Calculated mean nearest-neighbour distance, elastic constant C13 and minimum direct gap of crystals that contain barium

Listed below are mean nearest-neighbour distance, elastic constant C13 and minimum direct gap of 9 crystals that contain barium. Every value was calculated with PBEsol using the unnamed code.

| crystal | mean nearest-neighbour distance (Å) | C13 (GPa) | minimum direct gap (eV) |
|---|---|---|---|
| BaCd2As2 (P-3m1) | 2.833 | 30 | 0.292 |
| BaSrCa2Sb2O (I4mm) | 2.776 | 23 | 0.531 |
| K5Ba2Sb3 (I4/mmm) | 3.576 | 10 | 0.569 |
| BaLiP (P-62m) | 2.989 | 30 | 0.706 |
| Ba2NbAlO6 (P4/mmm) | 2.125 | 106 | 0.795 |
| BaSn2PbO6 (P4/mmm) | 2.213 | 91 | 1.876 |
| Ba4CaO5 (I4/m) | 2.543 | 48 | 2.037 |
| Ba3ZrTi2O9 (P-3m1) | 2.154 | 101 | 2.294 |
| Ba3ZrHf2O9 (P-3m1) | 2.253 | 107 | 3.543 |

At the top of the range, Ba3ZrHf2O9 reaches an elastic constant C13 of 107 GPa. At the bottom stands K5Ba2Sb3 with 10 GPa. In most cases, the mean nearest-neighbour distance is smaller where the elastic constant C13 is higher. Against the trend, the mean nearest-neighbour distance of Ba3ZrHf2O9 (2.253 Å) is larger than that of Ba3ZrTi2O9 (2.154 Å), even though the elastic constant C13 of Ba3ZrHf2O9 is higher, 107 GPa against 101 GPa.